Take 9 crystals that contain arsenic. Their estimated Vickers hardness, longitudinal speed of sound and transverse speed of sound were worked out with MACE-MPA-0 in MACE, and that is what the table shows.

```json
[
  {"crystal": "In4As3N (P-43m)", "estimated Vickers hardness (GPa)": 2.7, "longitudinal speed of sound (km/s)": 3.8, "transverse speed of sound (km/s)": 1.8},
  {"crystal": "GaIn5As4P2 (Pm)", "estimated Vickers hardness (GPa)": 3.7, "longitudinal speed of sound (km/s)": 4.2, "transverse speed of sound (km/s)": 2.2},
  {"crystal": "AlIn2As3 (I-4m2)", "estimated Vickers hardness (GPa)": 3.6, "longitudinal speed of sound (km/s)": 4.3, "transverse speed of sound (km/s)": 2.2},
  {"crystal": "AlGa3SbAs3 (P3m1)", "estimated Vickers hardness (GPa)": 4.2, "longitudinal speed of sound (km/s)": 4.4, "transverse speed of sound (km/s)": 2.4},
  {"crystal": "In3AsP2 (Cm)", "estimated Vickers hardness (GPa)": 4.0, "longitudinal speed of sound (km/s)": 4.5, "transverse speed of sound (km/s)": 2.3},
  {"crystal": "InBAsP (Pmn2_1)", "estimated Vickers hardness (GPa)": 4.2, "longitudinal speed of sound (km/s)": 4.6, "transverse speed of sound (km/s)": 2.4},
  {"crystal": "Al3In2As2P3 (Cm)", "estimated Vickers hardness (GPa)": 5.2, "longitudinal speed of sound (km/s)": 5.7, "transverse speed of sound (km/s)": 3.0},
  {"crystal": "Al5As4P (I-4m2)", "estimated Vickers hardness (GPa)": 5.6, "longitudinal speed of sound (km/s)": 6.3, "transverse speed of sound (km/s)": 3.3},
  {"crystal": "Al4As3P (I-42m)", "estimated Vickers hardness (GPa)": 5.8, "longitudinal speed of sound (km/s)": 6.5, "transverse speed of sound (km/s)": 3.4}
]
```

The estimated Vickers hardness and the transverse speed of sound go the same way on the whole, in that the higher the one, the higher the other, as a rule rather than without fail. Averaged over the 6 crystals that contain indium, the transverse speed of sound is 2.3 km/s. For the remaining ones it is 3.0 km/s.